# Calculated surface energy and minimum direct gap of films that contain indium

Using VASP at the PBE level, the surface energy and minimum direct gap were obtained for 12 films that contain indium. They are listed below.

```
crystal             crystal structure    film  surface energy (J/m²)  minimum direct gap (eV)
Ga3InN4(010)                       Cm   8.3 Å                   1.40                     1.01
ScGaIn2O6(11-20)                P-6m2   6.9 Å                   1.04                     1.58
AlInP2(11-20)                     R3m   6.1 Å                   0.73                     0.68
Al2InP3(11-20)                   P3m1   8.0 Å                   0.71                     1.62
Al2Ga2InAs2P3(010)                 Cm   8.0 Å                   0.65                     1.48
AlIn2AsP2(11-20)                 P3m1  10.4 Å                   0.61                     1.25
GaInP2(11-20)                    P3m1   6.1 Å                   0.57                     1.40
In4P3N(11-20)                     R3m   6.1 Å                   0.56                     0.70
Al2InSb2As(11-20)                P3m1   6.6 Å                   0.45                     0.35
In4As2PN(010)                      Cm   8.3 Å                   0.42                     0.79
AgInTe2(11-20)                    R3m   9.3 Å                   0.16                     0.57
AlInCu2Se4(11-20)               P-3m1   7.9 Å                   0.03                     1.62
```

The minimum direct gap does not follow the surface energy in any evident way in these data. The surface energy hardly differs between GaInP2(11-20) and In4P3N(11-20) (0.57 J/m², 0.56 J/m²), while the minimum direct gap does: 1.40 eV against 0.70 eV.